**Data on crystals of space group Pnma that contain silicon: volume per atom, density, lattice parameter b and lattice parameter c**

This table collects the calculated volume per atom, density, lattice parameter b and lattice parameter c of 12 crystals of space group Pnma that contain silicon. All values come from PBEsol calculations carried out in CP2K.

| crystal | volume per atom (Å³) | density (g/cm³) | b (Å) | c (Å) |
|---|---|---|---|---|
| ZrSi | 17.51 | 5.66 | 3.7893 | 5.300 |
| TiSi | 14.59 | 4.32 | 3.6281 | 4.973 |
| SiO2 | 11.63 | 2.86 | 3.5570 | 7.603 |
| RuSi | 13.42 | 7.99 | 2.9475 | 6.332 |
| NiSi | 11.90 | 6.06 | 3.3730 | 5.506 |
| LaSi | 25.37 | 5.47 | 3.9899 | 6.042 |
| HfSi | 16.81 | 10.21 | 3.7702 | 5.212 |
| CoSi | 11.33 | 6.38 | 2.8870 | 5.942 |
| IrSi | 14.09 | 12.99 | 3.2373 | 6.280 |
| PtSi | 14.98 | 12.37 | 3.6246 | 5.908 |
| PdSi | 14.71 | 7.59 | 3.4773 | 6.079 |
| TiNiSi | 12.83 | 5.81 | 3.6315 | 6.955 |

Crystals with a larger lattice parameter b tend to have a larger volume per atom as well. TiNiSi is an exception: its lattice parameter b is larger than that of PdSi (3.6315 Å against 3.4773 Å), yet its volume per atom is smaller (12.83 Å³ against 14.71 Å³).

Another exception is found for SiO2 and RuSi. Of the two, SiO2 has the larger lattice parameter b, at 3.5570 Å against 2.9475 Å, but its volume per atom (11.63 Å³) is smaller than that of RuSi (13.42 Å³). Down the group the lattice parameter b changes direction along the way (TiSi 3.6281 Å, ZrSi 3.7893 Å, HfSi 3.7702 Å). The lattice parameter b ranges from 2.8870 Å for CoSi to 3.9899 Å for LaSi.